Calculated band gap, density and volume per atom for crystals of space group I4_1/amd

Here you will find calculated values of the band gap, density and volume per atom for 15 crystals of space group I4_1/amd. The calculations were done with r2SCAN in VASP.

| crystal | band gap (eV) | density (g/cm³) | volume per atom (Å³) |
|---|---|---|---|
| Au2Pb | 0.00 | 15.3 | 21.7 |
| TaMo | 0.00 | 13.8 | 16.7 |
| Au2Ge | 0.00 | 13.1 | 19.7 |
| ThGe2 | 0.00 | 9.1 | 22.9 |
| LuTaO4 | 4.86 | 8.2 | 14.2 |
| TaBiO4 | 3.34 | 8.0 | 15.8 |
| CaHfN2 | 0.53 | 8.0 | 12.9 |
| HfGeO4 | 4.96 | 7.6 | 11.5 |
| LuPO4 | 6.85 | 6.5 | 11.5 |
| ZrSe2 | 0.22 | 5.1 | 27.0 |
| LaVO4 | 3.41 | 4.6 | 15.2 |
| LiInS2 | 1.38 | 4.1 | 18.9 |
| PrMg2 | 0.00 | 3.7 | 28.5 |
| LaMg2 | 0.00 | 3.7 | 28.2 |
| CaSi2 | 0.00 | 2.6 | 20.5 |

There is a tendency, with some exceptions, for the band gap to be smaller in crystals where the volume per atom is larger. ZrSe2 and TaMo go against this tendency. The volume per atom of ZrSe2 (27.0 Å³) is larger than that of TaMo (16.7 Å³), yet its band gap (0.22 eV) is larger than the band gap of TaMo (0.00 eV). Averaged over the 5 crystals that contain oxygen, the volume per atom is 13.6 Å³. For the remaining crystals the mean is 21.7 Å³.